**Comparison of crystals of two elements by maximum zone-centre phonon frequency without LO shift, volume per atom and Young's modulus**

Runs with LDA in SIESTA 5.4.2 give the maximum zone-centre phonon frequency without LO shift, volume per atom and Young's modulus of 7 crystals of two elements shown below.

| crystal | structure | max. phonon at Γ, no LO shift (cm⁻¹) | volume per atom (Å³) | Young's modulus (GPa) |
|---|---|---|---|---|
| Ge3C | P-4m2 | 563.86 | 16.8 | 166.8 |
| Ge3Pb | P-4m2 | 248.28 | 26.8 | 73.9 |
| NiCu7 | C2/m | 297.26 | 10.7 | 196.4 |
| HfS | WC type | 333.94 | 16.3 | 270.2 |
| ScRu | CsCl type | 224.27 | 15.5 | 164.7 |
| SiO2 | rutile | 952.70 | 7.7 | 520.2 |
| Au3Sn | Cu3Au type | 153.02 | 18.2 | 45.2 |

Across the table, Young's moduli and maximum zone-centre phonon frequencies without LO shift mostly rise together. Compare NiCu7 with Ge3C: the Young's modulus of NiCu7 is higher at 196.4 GPa (against 166.8 GPa), but its maximum zone-centre phonon frequency without LO shift of 297.26 cm⁻¹ is lower than the 563.86 cm⁻¹ of Ge3C. The crystals Ge3C and ScRu have nearly the same Young's modulus, 166.8 GPa and 164.7 GPa, but clearly different maximum zone-centre phonon frequencies without LO shift, 563.86 cm⁻¹ and 224.27 cm⁻¹.